Point defects in crystals that contain tin: gap between filled and empty levels and distance to the site's neighbours

We consider here 8 point defects in crystals that contain tin, whose gap between filled and empty levels and distance to the site's neighbours were computed with PBE in VASP and are listed in the table that follows.

| crystal | crystal structure | defect | gap between filled and empty levels (eV) | mean distance to neighbours (Å) |
|---|---|---|---|---|
| Mg2SiSnN4 | I-4 | Al-doped, cell of 32 atoms | 0.000 | 1.893 |
| Si6GeSn5 | P3m1 | Mg-doped, cell of 36 atoms | 0.000 | 2.640 |
| Si2SnC3 | P3m1 | Ga-doped, cell of 24 atoms | 0.000 | 2.017 |
| ZnSnO2 | Pm | 6.25% N | 0.035 | 2.065 |
| GeSnO4 | Cmmm | Cr-doped, cell of 24 atoms | 0.063 | 1.946 |
| SnSiO4 | P2_1 | P-doped, cell of 24 atoms | 1.281 | 2.267 |
| Li2ZnSnSe4 | I-4 | Cd-doped, cell of 32 atoms | 1.468 | 2.665 |
| Cs2SnCl6 | Fm-3m | Rb-doped, cell of 36 atoms | 2.651 | 3.754 |

Mg-doped Si6GeSn5 and Cd-doped Li2ZnSnSe4 have almost the same distance to the site's neighbours (2.640 Å and 2.665 Å), but clearly different gaps between filled and empty levels: 0.000 eV and 1.468 eV. A larger distance to the site's neighbours tends to accompany a larger gap between filled and empty levels in this table. Compare Mg-doped Si6GeSn5 with Cr-doped GeSnO4. With 2.640 Å against 1.946 Å, Mg-doped Si6GeSn5 has a larger distance to the site's neighbours, yet its gap between filled and empty levels of 0.000 eV is smaller than the 0.063 eV of Cr-doped GeSnO4.